Given below are distance to the site's neighbours, change in volume per atom and density of states near the Fermi level of 7 point defects in crystals that contain palladium, as calculated with PBEsol using GPAW.

| crystal | crystal structure | defect | mean distance to neighbours (Å) | change in volume (%) | DOS within 0.4 eV of the Fermi level (states/eV per atom) |
|---|---|---|---|---|---|
| Pd2Si | P-62m | 16.7% Bi | 2.6857 | 5.964 | 0.18 |
| SrPd5 | P6/mmm | 25% La | 3.3161 | −0.187 | 0.81 |
| FePd | R-3m | 25% Mn | 2.6775 | 1.674 | 1.01 |
| AgAu2Pd | P2/m | 25% Mg | 2.8438 | −0.798 | 0.28 |
| In5Ni2AuPd2 | Pm | 20% Mg | 2.8849 | −1.151 | 0.45 |
| Pd | fcc | Ag-doped, cell of 27 atoms | 2.7520 | 0.462 | 1.70 |
| Cu3Pd | P4/mmm | 25% Au, −2% biaxial strain in the (001) plane | 2.6083 | 1.001 | 0.31 |

Where the change in volume per atom is larger, the distance to the site's neighbours is usually smaller. Against this trend, the distance to the site's neighbours of Pd2Si with 16.7% Bi (2.6857 Å) is larger than that of Cu3Pd with 25% Au (2.6083 Å), even though the change in volume per atom of Pd2Si with 16.7% Bi (5.964 %) is larger than that of Cu3Pd with 25% Au (1.001 %).